# Comparing point defects in crystals that contain tin by substitution energy and change in volume per atom

Below are 11 point defects in crystals that contain tin with their substitution energy and change in volume per atom, as calculated in SevenNet with SevenNet-0+D3(BJ).

| crystal | crystal structure | defect | substitution energy (eV) | change in volume (%) |
|---|---|---|---|---|
| SnSiO4 | Cmmm | Sb-doped, cell of 24 atoms | 4.11 | 6.00 |
| Sn3N4 | P31c | C-doped, cell of 28 atoms | 2.67 | 0.68 |
| Sn2SeS3 | Pmc2_1 | Bi-doped, cell of 24 atoms | 1.00 | 1.94 |
| ZrSnS4 | P2/m | Te-doped, cell of 24 atoms | 0.84 | 2.76 |
| SnS2 | CdI2 type | Sb-doped, cell of 27 atoms | 0.78 | 0.00 |
| Zn2HgSn3P6 | P-4m2 | In-doped, cell of 24 atoms | 0.31 | 0.25 |
| MoSnS4 | P-6m2 | Se-doped, cell of 24 atoms | 0.26 | 0.86 |
| SnSeS | Cm | Ga-doped, cell of 24 atoms | 0.20 | -1.38 |
| HfSn3SeS7 | R3m | Ga-doped, cell of 48 atoms | 0.05 | -0.79 |
| ZrSnSe4 | P-3m1 | Ga-doped, cell of 24 atoms | 0.01 | -0.81 |
| TiSn2Se3S3 | P3m1 | Ga-doped, cell of 36 atoms | -0.04 | -0.62 |

The highest substitution energy in the table belongs to Sb-doped SnSiO4 (4.11 eV), the lowest substitution energy to Ga-doped TiSn2Se3S3 (-0.04 eV). On the whole, the change in volume per atom and the substitution energy go up together: a larger change in volume per atom tends to come with a higher substitution energy. Ga-doped TiSn2Se3S3 and Ga-doped SnSeS go the other way. Although the change in volume per atom of Ga-doped TiSn2Se3S3 (-0.62 %) is larger than that of Ga-doped SnSeS (-1.38 %), the substitution energy of Ga-doped TiSn2Se3S3 (-0.04 eV) is lower than that of Ga-doped SnSeS (0.20 eV). Crystals that contain sulfur (7 of them) have a mean substitution energy of 0.44 eV, compared with 1.78 eV for the others.